Table of substitution energy and density of states near the Fermi level for platinum-doped crystals

For 7 platinum-doped crystals we give the substitution energy and density of states near the Fermi level. All values were computed with PBEsol using CP2K.

```
crystal     crystal structure                                                               defect  substitution energy (eV)  DOS within 0.4 eV of the Fermi level (states/eV per atom)
Ir                        hcp                                           Pt-doped, cell of 36 atoms                       0.3                                                      1.134
Nb3Au                   Pm-3n                                           Pt-doped, cell of 32 atoms                      -1.1                                                      1.121
Hf2Cu                  I4/mmm  Pt-doped, −0.8% biaxial strain in the (001) plane, cell of 27 atoms                      -2.0                                                      0.517
CoSi2                    R-3m    Pt-doped, −1% biaxial strain in the (111) plane, cell of 24 atoms                       0.1                                                      0.320
OsB2                     Pmmn                                           Pt-doped, cell of 24 atoms                       1.6                                                      0.273
Al6CoCu2Ag               P3m1                                           Pt-doped, cell of 30 atoms                      -2.2                                                      0.215
CoNi2Si6                P-3m1                                           Pt-doped, cell of 36 atoms                       0.0                                                      0.203
```

In this table the density of states near the Fermi level and the substitution energy show no clear relation. Crystals that contain cobalt (3 of them) have an average density of states near the Fermi level of 0.246 states/eV per atom, and the others one of 0.761 states/eV per atom.

The defects carry no charge, and the atoms added or removed are exchanged with the pure elements.